### Calculated densities for crystals that contain strontium

For 11 crystals that contain strontium, densities were computed at the PBEsol level with VASP, as listed below. Mean atomic mass comes from the formula, not from the calculations.

```
crystal        structure  mean atomic mass (u)  density (g/cm³)
SrHg2As2           P-3m1                   128              8.3
Sr2HfSnN4           C2/m                    66              7.7
Sr2CdWO6           Fm-3m                    57              6.8
Sr4HfTiNb2O12     I4/mmm                    48              6.2
BaSrZr2Te6         P-6m2                   117              6.0
Sr3Mo2O7          I4/mmm                    47              5.9
Ba2SrTi3O9            Pm                    43              5.8
Sr5CdO6             Pmmm                    54              5.5
SrCaNbSnO6          P4mm                    44              5.3
SrCaZrSnO6        P4/mmm                    43              5.3
SrCrO4            P2_1/c                    34              4.0
```

The mean atomic mass and the density tend to increase together across the table. The trend breaks for BaSrZr2Te6 and Sr2CdWO6. Although the mean atomic mass of BaSrZr2Te6 is higher, at 117 u against 57 u, its density of 6.0 g/cm³ is lower than the 6.8 g/cm³ of Sr2CdWO6. The lower density of BaSrZr2Te6 comes from the room its atoms take up. Its volume per atom is 32.6 Å³, compared with 13.9 Å³ for Sr2CdWO6, and this more than offsets the heavier atoms.